Table of bismuth-doped crystals that contain germanium with change in volume per atom, distance to the site's neighbours and density of states near the Fermi level

This table holds change in volume per atom, distance to the site's neighbours and density of states near the Fermi level of 7 bismuth-doped crystals that contain germanium. None of it is measured. I calculated everything with HSE06 in the unnamed plane-wave code.

| crystal | crystal structure | defect | change in volume (%) | mean distance to neighbours (Å) | DOS within 0.4 eV of the Fermi level (states/eV per atom) |
|---|---|---|---|---|---|
| GeSn2Te4 | P-1 | Bi-doped, cell of 35 atoms | 0.89 | 3.1235 | 0.31 |
| Zr3Ti3SiGe2 | P-62m | Bi-doped, cell of 54 atoms | 1.18 | 2.9015 | 0.43 |
| Pt2Ge | P31m | Bi-doped, cell of 54 atoms | 1.56 | 2.7377 | 0.14 |
| Cu2GeSe3 | Imm2 | Bi-doped, cell of 30 atoms | 2.06 | 2.6282 | 0.14 |
| Si2Ge9C | P3m1 | Bi-doped, cell of 36 atoms | 2.62 | 2.6852 | 0.10 |
| TaGe2 | P6_222 | Bi-doped, cell of 27 atoms | 2.68 | 2.8949 | 0.26 |
| Cu2GeS3 | Imm2 | Bi-doped, cell of 30 atoms | 3.25 | 2.6503 | 0.24 |

Crystals with a larger distance to the site's neighbours mostly have a higher density of states near the Fermi level too. Bi-doped Pt2Ge and Bi-doped Cu2GeS3 go against this. Bi-doped Pt2Ge has the larger distance to the site's neighbours (2.7377 Å against 2.6503 Å), yet its density of states near the Fermi level is lower: 0.14 states/eV per atom against 0.24 states/eV per atom. Of all entries, Bi-doped Zr3Ti3SiGe2 has the highest density of states near the Fermi level (0.43 states/eV per atom) and Bi-doped Si2Ge9C the lowest (0.10 states/eV per atom). The distance to the site's neighbours hardly differs between Bi-doped Zr3Ti3SiGe2 (2.9015 Å) and Bi-doped TaGe2 (2.8949 Å). The density of states near the Fermi level does: 0.43 states/eV per atom against 0.26 states/eV per atom.